# Table of formation energy and volume per atom for crystals that contain holmium

The formation energy and volume per atom shown here for 12 crystals that contain holmium come from PBE calculations run in VASP. Mean atomic masses in the table follow from the formulas and are not results of the calculations.

```
crystal,structure,formation energy (eV/atom),mean atomic mass (u),volume per atom (Å³)
HoGaNi,Pnma,-0.650,97.78,17.8
HoNi4Si2,Pnnm,-0.623,65.12,13.5
Ho3FeB7,Cmcm,-0.621,56.94,11.2
CaHoCo2Si4,Immm,-0.561,54.40,16.2
HoNi2Sb2,P4/nmm,-0.542,105.17,19.4
Ho4Fe5Si3,P4mm,-0.455,85.27,17.5
TbHo2Cr2Ge2,Pbcm,-0.307,105.43,21.5
Ho3Co8Sn4,P6_3mc,-0.301,96.07,16.9
Ho3Ni7C2,R-3m,-0.281,77.47,13.0
Ho2Ni14Sn3,R-3m,-0.212,79.35,14.2
Ho6Hf3Fe4P,P6_3/mmc,-0.115,127.10,20.8
SmHoCr8Si2,P6/mmm,0.038,65.62,15.0
```

With 21.5 Å³, TbHo2Cr2Ge2 has the largest volume per atom listed, while Ho3FeB7 has the smallest at 11.2 Å³. The table shows a tendency for a higher mean atomic mass to go along with a larger volume per atom. Against the tendency, Ho3Ni7C2 has a higher mean atomic mass than CaHoCo2Si4 (77.47 u against 54.40 u) and still a volume per atom that is smaller, 13.0 Å³ against 16.2 Å³.